A table of 10 crystals of space group P4/nmm is given below, with the mean nearest-neighbour distance, formation energy, band gap and density of each. These quantities were computed with rev-vdW-DF2, and Quantum ESPRESSO 7.5 was used for the calculations.

| crystal | mean nearest-neighbour distance (Å) | formation energy (eV/atom) | band gap (eV) | density (g/cm³) |
|---|---|---|---|---|
| InSb | 3.2816 | 0.119 | 0.00 | 7.11 |
| SrPbBr4 | 3.0038 | -1.616 | 2.41 | 5.35 |
| AlSb | 2.9776 | 0.176 | 0.00 | 5.35 |
| SrPbCl4 | 2.8336 | -1.860 | 3.19 | 4.45 |
| SnS | 2.7420 | -0.467 | 0.29 | 4.97 |
| PI5 | 2.6309 | -0.264 | 0.00 | 4.77 |
| SrPbF4 | 2.3397 | -3.135 | 4.19 | 6.23 |
| PBr5 | 2.2988 | -0.409 | 0.00 | 3.79 |
| SrPbH4 | 2.2253 | -0.159 | 0.83 | 5.58 |
| PCl5 | 2.0830 | -0.684 | 0.99 | 2.15 |

A mean band gap of 2.66 eV is found for the 4 crystals that contain lead, and one of 0.21 eV for all the others. In general, the band gap tends to be smaller where the formation energy is higher. This is a tendency, not a strict rule. Not all crystals follow the trend, as SrPbH4 and PBr5 show. The formation energy is higher for SrPbH4 (-0.159 eV/atom versus -0.409 eV/atom), but the band gap of SrPbH4, 0.83 eV, is larger than that of PBr5, 0.00 eV.